Calculated change in volume per atom, distance to the site's neighbours and substitution energy of point defects in crystals that contain cadmium

Below are 14 point defects in crystals that contain cadmium with their change in volume per atom, distance to the site's neighbours and substitution energy, as calculated using the unnamed code with PBEsol.

\begin{tabular}{lrrrrr}
\hline
crystal & crystal structure & defect & change in volume (\%) & mean distance to neighbours (Å) & substitution energy (eV) \\
\hline
CdS & zinc blende & Be-doped, cell of 32 atoms & -3.436 & 2.1515 & -0.532 \\
Zn2CdHgSe2S2 & Pm & Li-doped, cell of 32 atoms & -2.216 & 2.4171 & -1.218 \\
Zn5CdTe5S & P3m1 & Al-doped, cell of 48 atoms & -0.075 & 2.6492 & 0.609 \\
Cd8Te3Se5 & Cm & Br-doped, cell of 32 atoms & 1.937 & 2.8915 & 0.472 \\
ZnCd3Te2S2 & Cmm2 & Cu-doped, cell of 32 atoms & -0.963 & 2.4261 & 1.312 \\
Mg2Zn3CdO6 & Cm & Y-doped, cell of 36 atoms & 3.008 & 2.1277 & -1.160 \\
Zn3CdSe4 & P-43m & Sb-doped, cell of 32 atoms & 2.606 & 2.7813 & 3.078 \\
MgZn5Cd2O8 & P3m1 & Ga-doped, cell of 48 atoms & -0.208 & 1.8888 & -1.333 \\
InCd2AgS4 & I-42m & Al-doped, cell of 40 atoms & -1.388 & 2.2754 & -1.273 \\
CdGeAs2 & I-42d & Ga-doped, cell of 32 atoms & -0.245 & 2.4437 & -0.037 \\
ZnCdSi2P4 & I-4 & Au-doped, cell of 40 atoms & -0.772 & 2.4017 & 0.748 \\
CdCuAgSiTe4 & I-4 & Au-doped, cell of 40 atoms & -0.935 & 2.7195 & 0.783 \\
Mg2ZnCdSe4 & I-42m & I-doped, cell of 32 atoms & 3.042 & 2.9169 & 1.404 \\
Zn3CdAg3Sn & Pmm2 & Sb-doped, cell of 32 atoms & 0.539 & 3.1722 & 0.260 \\
\hline
\end{tabular}

Of all entries, Sb-doped Zn3CdSe4 has the highest substitution energy at 3.078 eV, while Ga-doped MgZn5Cd2O8 has the lowest at -1.333 eV. Where distance to the site's neighbours is larger, substitution energy is usually higher too. Compare Sb-doped Zn3CdAg3Sn with Cu-doped ZnCd3Te2S2. The distance to the site's neighbours of Sb-doped Zn3CdAg3Sn is larger (3.1722 Å against 2.4261 Å), yet its substitution energy (0.260 eV) is lower than that of Cu-doped ZnCd3Te2S2 (1.312 eV). With a distance to the site's neighbours of 2.4171 Å for Li-doped Zn2CdHgSe2S2 and 2.4017 Å for Au-doped ZnCdSi2P4, the two are close in distance to the site's neighbours. Their substitution energies, -1.218 eV and 0.748 eV, are not.

Each defect is neutral, and its energy is given for atoms exchanged with the pure elements.